For 6 crystals that contain arsenic, volume per atom, longitudinal speed of sound, Debye temperature and density of states near the Fermi level were calculated with PBEsol using VASP. The results are tabulated below.

```
crystal            volume per atom (Å³)  longitudinal speed of sound (km/s)  elastic Debye temperature (K)  DOS within 0.2 eV of the Fermi level (states/eV per atom)
BaRu2As2 (I4/mmm)                20.713                                4.33                            290                                                      0.342
ScCuAs2 (P4/nmm)                 16.403                                5.25                            382                                                      0.286
NbAs2 (I4/mmm)                   16.329                                5.90                            452                                                      0.465
TaNb3As2P2 (Cm)                  16.318                                6.25                            459                                                      0.168
Mo2AsP (P-6m2)                   14.962                                6.88                            530                                                      0.427
Nb2BAs (P6_3/mmc)                14.545                                7.01                            558                                                      0.292
```

The highest Debye temperature is found for Nb2BAs and the lowest Debye temperature for BaRu2As2, at 558 K and 290 K. The ranking by volume per atom is the exact reverse of the ranking by Debye temperature.